Values of distance to the site's neighbours, density of states near the Fermi level, maximum atomic spin moment and change in volume per atom for 8 point defects in crystals that contain platinum are given below. They were calculated with the unnamed code at the PBEsol level.

```
crystal       crystal structure                      defect  mean distance to neighbours (Å)  DOS within 0.4 eV of the Fermi level (states/eV per atom)  max. spin moment of an atom (μB)  change in volume (%)
Ni3Pt                      Cmmm                    4.17% Cu                             2.57                                                      1.476                             0.783                  0.23
CoPt                     P4/mmm                      25% Ir                             2.63                                                      1.290                             1.765                 -1.13
Co2NiPt                    Pmmm                      25% Zn                             2.57                                                      1.172                             1.704                 -1.52
PtIr6                      Immm                      25% Co                             2.69                                                      1.018                             1.392                 -1.03
Fe3Ni4Pd3Pt2               P2/m  Mn-doped, cell of 24 atoms                             2.60                                                      0.917                             3.212                 -0.91
HfCoPt6                  P4/mmm  Ga-doped, cell of 32 atoms                             2.76                                                      0.886                             2.159                  0.51
Fe9CoPt2                   P2/m                    5.56% Mn                             2.71                                                      0.833                             3.060                  0.38
MnPt5P                   P4/mmm  Au-doped, cell of 28 atoms                             2.55                                                      0.403                             3.979                  0.64
```

A higher density of states near the Fermi level tends to go with a smaller maximum atomic spin moment. This is a tendency, not a strict rule. Compare CoPt with 25% Ir with PtIr6 with 25% Co. The density of states near the Fermi level is 1.290 states/eV per atom for CoPt with 25% Ir and 1.018 states/eV per atom for PtIr6 with 25% Co. The maximum atomic spin moment is 1.765 μB for CoPt with 25% Ir and 1.392 μB for PtIr6 with 25% Co, so CoPt with 25% Ir has the larger maximum atomic spin moment despite its higher density of states near the Fermi level. Au-doped MnPt5P has the largest maximum atomic spin moment in the table, at 3.979 μB. Ni3Pt with 4.17% Cu has the smallest, at 0.783 μB.